## Crystals that contain hafnium: c-axis phonon-limited resistivity at 300 K, mean nearest-neighbour distance and electron mean free path at 300 K

The c-axis phonon-limited resistivity at 300 K, mean nearest-neighbour distance and electron mean free path at 300 K shown below were computed for 10 crystals that contain hafnium using r2SCAN in the unnamed code.

```
crystal,structure,c-axis phonon-limited resistivity at 300 K (μΩ cm),mean nearest-neighbour distance (Å),electron mean free path at 300 K (nm)
Hf2Al3Rh,R-3m,19,2.72,5.8
ZrHfNb2N4,P3m1,59,2.22,4.4
HfTiC,R3m,53,2.17,4.3
ScHfAl,P4/nmm,112,2.94,3.0
ScHfN2,P4/mmm,10,2.25,10.8
ZrHfN2,R-3m,22,2.26,4.2
Hf2Si,I4/mcm,14,2.72,10.3
HfMoSi4,P4/mmm,32,2.63,10.1
HfSi2,P6_422,21,2.67,8.3
ZrHfSiB,P4/mmm,12,2.56,11.1
```

At one end of the range stands ScHfAl, with a c-axis phonon-limited resistivity at 300 K of 112 μΩ cm, and at the other ScHfN2, with 10 μΩ cm. The c-axis phonon-limited resistivity at 300 K and the electron mean free path at 300 K broadly move in opposite directions: where the c-axis phonon-limited resistivity at 300 K is higher, the electron mean free path at 300 K is usually shorter. Not every pair follows this pattern. Although ZrHfNb2N4 has a higher c-axis phonon-limited resistivity at 300 K than ZrHfN2, 59 μΩ cm versus 22 μΩ cm, its electron mean free path at 300 K of 4.4 nm is longer than that of ZrHfN2, which is 4.2 nm.